Computed effective electron mass and minimum direct gap in crystals that contain indium

For this exercise I calculated the effective electron mass and minimum direct gap of 9 crystals that contain indium with r2SCAN, running VASP 6.6.1, and collected the results in the table below. I took crystal structures that had already been relaxed with PBEsol. Unlike the other columns, the mean atomic mass needs no calculation beyond the formula.

| crystal | structure | electron mass (mₑ) | minimum direct gap (eV) | mean atomic mass (u) |
|---|---|---|---|---|
| Al3In4As4P3 | R3m | 0.095 | 0.984 | 66.6 |
| Al6InSb5As2 | Imm2 | 0.165 | 1.102 | 74.0 |
| YInN2 | P3m1 | 0.141 | 1.129 | 57.9 |
| MgInSe2I | P2/m | 0.172 | 1.281 | 84.8 |
| ScInCu2O4 | C2/m | 0.524 | 1.601 | 43.9 |
| Cs2InTlH6 | Fm-3m | 0.407 | 1.630 | 59.1 |
| Ca2YInSe5 | Cmc2_1 | 0.417 | 1.870 | 75.4 |
| YScInN3 | Imm2 | 0.416 | 1.965 | 48.5 |
| Al3In2BN6 | Cm | 0.267 | 1.998 | 33.8 |

On the whole, effective electron mass rises with minimum direct gap in this table, though not in every case. Among the exceptions I count Al3In2BN6 and ScInCu2O4. Here the crystal with the larger minimum direct gap, Al3In2BN6 (1.998 eV against 1.601 eV), has the smaller effective electron mass (0.267 mₑ against 0.524 mₑ).